# Computed mean nearest-neighbour distance, formation energy, maximum zone-centre phonon frequency without LO shift and minimum optical phonon frequency of crystals that contain thallium

The table lists 7 crystals that contain thallium together with their mean nearest-neighbour distance, formation energy, maximum zone-centre phonon frequency without LO shift and minimum optical phonon frequency, calculated with PET-OMAD-S in UPET 0.3.1.

| crystal | mean nearest-neighbour distance (Å) | formation energy (eV/atom) | max. phonon at Γ, no LO shift (cm⁻¹) | min. optical phonon at Γ (cm⁻¹) |
|---|---|---|---|---|
| Rb2ScTlCl6 (P4/mmm) | 2.7671 | −1.721 | 370 | −140.07 |
| Tl2Ge2Br3Cl3 (P-4m2) | 2.8194 | −0.809 | 210 | −103.46 |
| TlPI4 (Cmmm) | 2.8498 | −0.301 | 257 | −99.10 |
| TlPbBr3 (I4/mcm) | 3.0450 | −0.923 | 160 | −40.19 |
| La2ScTl9 (P-3m1) | 3.2689 | −0.272 | 142 | −33.12 |
| AlTl5Bi6 (I4/mmm) | 3.3769 | 0.032 | 113 | 21.96 |
| TlBiTeSe (R3m) | 3.0538 | −0.347 | 126 | 45.83 |

The highest minimum optical phonon frequency in the table belongs to TlBiTeSe, with 45.83 cm⁻¹, and the lowest to Rb2ScTlCl6, with −140.07 cm⁻¹. Crystals with a higher minimum optical phonon frequency tend to have a lower maximum zone-centre phonon frequency without LO shift. An exception is TlPI4 compared with Tl2Ge2Br3Cl3. Although TlPI4 has the higher minimum optical phonon frequency, −99.10 cm⁻¹ against −103.46 cm⁻¹, its maximum zone-centre phonon frequency without LO shift of 257 cm⁻¹ is higher than the 210 cm⁻¹ of Tl2Ge2Br3Cl3.

The table reports imaginary phonon frequencies with a negative sign. A structure for which such a frequency appears is not stable in the form given. Not all of these crystals are necessarily accessible in practice. Calculations of this kind do not settle the question, and some of the crystals exist only on paper.